Crystals of space group P4_2/mmc: maximum atomic spin moments

Listed below are 8 crystals of space group P4_2/mmc. Their maximum atomic spin moments were calculated in VASP with r2SCAN. The mean atomic mass is not a calculated result. It follows from the formula.

```
crystal  mean atomic mass (u)  max. spin moment of an atom (μB)
MnPtAs                  108.3                               4.2
MnO                      35.5                               3.7
MnPtSb                  123.9                               4.3
MnAlCo2                  49.9                               3.1
MnPtSn                  122.9                               4.2
MnPtGe                  107.5                               4.1
CrO                      34.0                               3.4
MnPtBi                  153.0                               4.3
```

For the 5 crystals that contain platinum, the mean maximum atomic spin moment is 4.2 μB, compared with 3.4 μB for the rest. Crystals with a higher mean atomic mass mostly have a larger maximum atomic spin moment. For MnAlCo2 the mean atomic mass is higher than for MnO (49.9 u, 35.5 u), but the maximum atomic spin moment is smaller (3.1 μB, 3.7 μB).